Below, the lattice parameter c and density of states near the Fermi level are listed for 10 crystals of space group Pmmn. These values were obtained from calculations with PBE in Quantum ESPRESSO 7.5.

```json
[
  {"crystal": "NbNi3", "c (Å)": 4.55, "DOS within 0.2 eV of the Fermi level (states/eV per atom)": 0.675},
  {"crystal": "FePd3", "c (Å)": 4.79, "DOS within 0.2 eV of the Fermi level (states/eV per atom)": 0.629},
  {"crystal": "ZrTiSi2", "c (Å)": 4.81, "DOS within 0.2 eV of the Fermi level (states/eV per atom)": 0.431},
  {"crystal": "ZrHfSi2", "c (Å)": 4.90, "DOS within 0.2 eV of the Fermi level (states/eV per atom)": 0.416},
  {"crystal": "ZrTaSi2", "c (Å)": 4.94, "DOS within 0.2 eV of the Fermi level (states/eV per atom)": 0.420},
  {"crystal": "Ag3Sn", "c (Å)": 5.23, "DOS within 0.2 eV of the Fermi level (states/eV per atom)": 0.291},
  {"crystal": "Au3Bi", "c (Å)": 6.16, "DOS within 0.2 eV of the Fermi level (states/eV per atom)": 0.441},
  {"crystal": "HfTiC2", "c (Å)": 6.36, "DOS within 0.2 eV of the Fermi level (states/eV per atom)": 0.147},
  {"crystal": "ZrTiC2", "c (Å)": 6.40, "DOS within 0.2 eV of the Fermi level (states/eV per atom)": 0.151},
  {"crystal": "Hf2CN", "c (Å)": 6.52, "DOS within 0.2 eV of the Fermi level (states/eV per atom)": 0.191}
]
```

The density of states near the Fermi level is highest for NbNi3 (0.675 states/eV per atom) and lowest for HfTiC2 (0.147 states/eV per atom). The lattice parameter c and the density of states near the Fermi level broadly run in opposite directions: the crystals with a larger lattice parameter c mostly have a lower density of states near the Fermi level. An exception is seen with Au3Bi and ZrHfSi2: Au3Bi has the larger lattice parameter c (6.16 Å against 4.90 Å), yet its density of states near the Fermi level (0.441 states/eV per atom) is higher than that of ZrHfSi2 (0.416 states/eV per atom). For the 3 crystals that contain carbon, the mean density of states near the Fermi level is 0.163 states/eV per atom. For the remaining ones, it is 0.472 states/eV per atom.